Below are 9 point defects in crystals that contain oxygen. Their maximum atomic spin moment and gap between filled and empty levels come from calculations with SCAN, run in VASP. A different method, PBE, was used to relax the structures first.

```
crystal       crystal structure                                               defect  max. spin moment of an atom (μB)  gap between filled and empty levels (eV)
ZnCoO3                      R-3                  Co-on-Zn antisite, cell of 40 atoms                              2.92                                       0.0
Na2TaNbO6                   R-3                  Na-on-Nb antisite, cell of 40 atoms                              0.41                                       0.0
GeSnO4                   P2_1/c                                               25% In                              0.15                                       0.0
V2Mn2O7                    C2/m            O vacancy (2-fold site), cell of 32 atoms                              4.37                                       0.1
BaSr2Ti2SnO9               P3m1    Ti-on-Sr antisite (site 1 of 2), cell of 30 atoms                              0.94                                       0.2
SnSiO4                   C222_1                     H interstitial, cell of 25 atoms                              0.42                                       0.7
SrTiO3                       Cm  16.7% V, +0.75% biaxial strain in the (11-20) plane                              0.91                                       0.7
Na2SeO4                    Fddd                    Na interstitial, cell of 29 atoms                              0.29                                       1.0
Mg2PbS3O12               P6_3/m                     H interstitial, cell of 37 atoms                              0.38                                       3.5
```

The O vacancy in V2Mn2O7 has the largest maximum atomic spin moment in the table, 4.37 μB. At the other end, GeSnO4 with 25% In has the smallest maximum atomic spin moment, 0.15 μB. The maximum atomic spin moment and the gap between filled and empty levels show no clear relation in this table.